## Computed values: minimum direct gap, volume per atom and density of crystals that contain gallium

CP2K 2026.2 was used with revPBE+D3(BJ) to calculate the minimum direct gap, volume per atom and density of 11 crystals that contain gallium. The table gives the results.

```
crystal,minimum direct gap (eV),volume per atom (Å³),density (g/cm³)
GaAlN2 (P-4m2),2.935,10.8,4.791
Ga4InN5 (I-4m2),0.988,12.3,6.251
Al3GaP4 (P-43m),1.730,19.8,2.879
GaS (P6_3/mmc),1.623,20.8,4.067
Ga4InP5 (I-4m2),1.508,20.9,4.354
Ga2AsP (P-4m2),1.161,21.2,4.806
Al3Ga2As3P2 (Imm2),1.472,21.3,3.946
Al3Ga2As5 (I-4m2),1.327,22.4,4.417
Ga3AlAs4 (Amm2),0.833,22.6,4.925
Ga4InAs5 (I-4m2),0.248,23.7,5.389
GaAlSb2 (P-4m2),0.723,28.5,4.962
```

In most pairs of crystals, the one with the higher density has the smaller minimum direct gap. GaAlN2 is an exception. Its density is higher than that of Al3Ga2As3P2, 4.791 g/cm³ against 3.946 g/cm³. Yet its minimum direct gap is larger, 2.935 eV against 1.472 eV. Ga4InN5 and GaAlSb2 form another exception. Ga4InN5 has the higher density, 6.251 g/cm³ against 4.962 g/cm³. Its minimum direct gap is nonetheless larger, 0.988 eV against 0.723 eV. GaAlN2 and Ga2AsP have nearly the same density, 4.791 g/cm³ and 4.806 g/cm³. Their minimum direct gap differs clearly, 2.935 eV against 1.161 eV.